Each of the 10 point defects in crystals that contain oxygen in the table has its maximum atomic spin moment and defect formation energy listed, as calculated with PBEsol in VASP.

| crystal | crystal structure | defect | max. spin moment of an atom (μB) | defect formation energy (eV) |
|---|---|---|---|---|
| AlGaO3 | Cm | Ga vacancy (6-fold site), cell of 29 atoms | 0.41 | 9.6 |
| PbO2 | Pbcn | Pb vacancy, cell of 23 atoms | 0.54 | 9.7 |
| Sn3PbO8 | Cmmm | Sn vacancy (site 1 of 2), cell of 23 atoms | 0.54 | 12.3 |
| Na2AlGaO4 | Pc | Ga vacancy, cell of 31 atoms | 0.55 | 10.2 |
| MgCo4O8 | R3m | Co vacancy (4-fold site), cell of 25 atoms | 2.69 | 3.6 |
| LiMnRhO4 | Imma | Mn vacancy, cell of 27 atoms | 2.77 | 5.7 |
| CrFeO3 | R32 | Cr vacancy, cell of 39 atoms | 3.56 | 3.4 |
| MgFe4GeO8 | F-43m | O vacancy (next to 3 Fe and 1 Mg), cell of 27 atoms | 3.83 | 3.4 |
| Mn2BiSbO6 | R3 | Cu interstitial, cell of 31 atoms | 3.97 | 2.2 |
| MnSeO4 | Cmcm | Mn vacancy, cell of 35 atoms | 4.28 | 2.1 |

Of all entries, the Mn vacancy in MnSeO4 has the largest maximum atomic spin moment (4.28 μB) and the Ga vacancy in AlGaO3 the smallest maximum atomic spin moment (0.41 μB). The defect formation energy and the maximum atomic spin moment tend to move in opposite directions: a higher defect formation energy usually comes with a smaller maximum atomic spin moment. Compare the Ga vacancy in Na2AlGaO4 with the Ga vacancy in AlGaO3. With 10.2 eV, the Ga vacancy in Na2AlGaO4 has a higher defect formation energy than the Ga vacancy in AlGaO3 (9.6 eV), and still its maximum atomic spin moment of 0.55 μB is larger than that of the Ga vacancy in AlGaO3, which is 0.41 μB. Of the crystals in the table, 3 contain manganese. Their mean maximum atomic spin moment is 3.67 μB, and that of the others is 1.73 μB.